Using VASP 6.6.1 with PBEsol, bulk modulus, elastic constant C33 and band gap were calculated for 6 crystals that contain mercury. The table gives the results.

| crystal | structure | bulk modulus (GPa) | C33 (GPa) | band gap (eV) |
|---|---|---|---|---|
| Zn3HgSe4 | P-4m2 | 61.9 | 83 | 0.4 |
| Zn4HgS5 | R3m | 73.5 | 137 | 0.9 |
| Hg4Te3Se | P-4m2 | 43.9 | 53 | 0.0 |
| Ag2HgI4 | P-42m | 15.8 | 21 | 1.0 |
| MgHg2Te2S | P3m1 | 43.4 | 70 | 0.0 |
| HgSe | wurtzite | 50.9 | 82 | 0.0 |

Mean band gap: 0.1 eV for the 3 crystals that contain selenium, 0.6 eV for all others. The bulk modulus and the band gap do not follow each other in any clear way here.